The table lists the band gap, density and mean nearest-neighbour distance of 10 crystals of space group Amm2 that contain phosphorus, calculated with PBEsol in Quantum ESPRESSO 7.5.

| crystal | band gap (eV) | density (g/cm³) | mean nearest-neighbour distance (Å) |
|---|---|---|---|
| Al4Sb3P | 0.338 | 3.9 | 2.5235 |
| Al3InP4 | 1.267 | 3.1 | 2.3832 |
| Ga4SbAs2P | 0.000 | 5.1 | 2.4300 |
| Al4SbP3 | 0.298 | 3.0 | 2.4044 |
| GaB3P2N2 | 0.000 | 3.9 | 1.7681 |
| SrCa3Zn2P4 | 0.258 | 3.0 | 2.4592 |
| Al3GaP4 | 1.451 | 2.8 | 2.3637 |
| Mn3Ni2AgP3 | 0.000 | 7.4 | 2.2530 |
| ScBP2 | 0.000 | 3.2 | 2.0377 |
| Ga4PN3 | 0.000 | 5.5 | 2.0112 |

For the 4 crystals that contain aluminium, the mean band gap is 0.839 eV, against 0.043 eV for the rest. As a tendency, the density and the band gap move in opposite directions. Al4Sb3P and SrCa3Zn2P4 are one exception to this tendency: Al4Sb3P has the higher density (3.9 g/cm³ against 3.0 g/cm³), yet its band gap is larger (0.338 eV against 0.258 eV).